### Computed distance to the site's neighbours, density of states near the Fermi level and change in volume per atom for point defects in crystals that contain carbon

The table lists the distance to the site's neighbours, density of states near the Fermi level and change in volume per atom of 10 point defects in crystals that contain carbon, all calculated with HISS in the unnamed plane-wave code.

| crystal | crystal structure | defect | mean distance to neighbours (Å) | DOS within 0.4 eV of the Fermi level (states/eV per atom) | change in volume (%) |
|---|---|---|---|---|---|
| YC2 | I4/mmm | B-doped, cell of 24 atoms | 1.383 | 0.21 | 1.2 |
| Si6GeC | R3m | Ga-doped, cell of 32 atoms | 2.291 | 0.10 | −0.1 |
| TaC | rock salt | Na-doped, cell of 54 atoms | 2.287 | 0.21 | 0.3 |
| Nb2GaC | P6_3/mmc | Hf-doped, cell of 32 atoms | 2.221 | 0.30 | 0.7 |
| Nb2Si3C5 | P3m1 | 8.33% Sb | 2.067 | 0.23 | 1.9 |
| Ti2AlC | P6_3/mmc | Hf-doped, cell of 32 atoms | 2.198 | 0.26 | 1.4 |
| Mo2C | P-31m | N-doped, cell of 27 atoms | 2.078 | 0.49 | −0.2 |
| Ti10Ga6C | P-31m | Zn-doped, cell of 51 atoms | 2.823 | 0.56 | 0.1 |
| Sc2C | CdI2 type | Ti-doped, cell of 27 atoms | 2.063 | 0.55 | −1.8 |
| Ta4AlC3 | P6_3/mmc | 12.5% Ti | 2.176 | 0.20 | −1.4 |

Between the density of states near the Fermi level and the change in volume per atom, no clear relation can be seen in these results. Of all entries, Nb2Si3C5 with 8.33% Sb shows the largest change in volume per atom and Ti-doped Sc2C the smallest, with 1.9 % and −1.8 % respectively.